Crystals that contain nickel: degree of spin polarisation near the Fermi level and net spin moment per atom

I used GPAW with PBEsol to calculate the degree of spin polarisation near the Fermi level and net spin moment per atom of 9 crystals that contain nickel, and the table lists the results.

| crystal | degree of spin polarisation (%) | net moment per atom (μB) |
|---|---|---|
| Co2NiCu (Cm) | 69.18 | 0.95 |
| CoNiPt (I4mm) | 65.25 | 0.92 |
| Co4NiCu5 (Cm) | 62.06 | 0.67 |
| CrNiSe2 (P-3m1) | 53.46 | 0.56 |
| Fe2NiCu2 (Immm) | 46.47 | 1.10 |
| FeCo2NiB2 (Cm) | 45.87 | 0.62 |
| Mn3CoNiPt (P4mm) | 19.22 | 2.21 |
| Fe2Ni (Cmcm) | 8.48 | 1.80 |
| Al4Co2NiAg (Pmmm) | 3.73 | 0.12 |

Among these crystals, the degree of spin polarisation near the Fermi level reaches its maximum of 69.18 % for Co2NiCu and its minimum of 3.73 % for Al4Co2NiAg. Across this set, the degree of spin polarisation near the Fermi level gives no reliable indication of the net spin moment per atom. The 3 crystals that contain copper have a mean degree of spin polarisation near the Fermi level of 59.24 %, and the others one of 32.67 %.